Listed here are the maximum atomic spin moment and band gap of 8 crystals of space group C2/c that contain oxygen, as obtained from PBE calculations run in GPAW.

| crystal | max. spin moment of an atom (μB) | band gap (eV) |
|---|---|---|
| CaNiSi2O6 | 1.65 | 1.64 |
| CdNiSi2O6 | 1.65 | 1.62 |
| NiH2SO5 | 1.66 | 1.37 |
| NiH2SeO5 | 1.63 | 1.24 |
| CaMn2O4 | 3.36 | 1.20 |
| CoH2SeO5 | 2.55 | 0.52 |
| NaTiSi2O6 | 0.75 | 0.18 |
| CaCo2O4 | 1.64 | 0.00 |

No crystal in the table exceeds the band gap of CaNiSi2O6, which is 1.64 eV, and none falls below that of CaCo2O4, which is 0.00 eV. Sorting the crystals by band gap does not bring the maximum atomic spin moment into any recognisable order. The 4 crystals that contain nickel have a mean band gap of 1.47 eV. For the others, the mean is 0.47 eV.

As a rule, PBE yields band gaps below the measured values.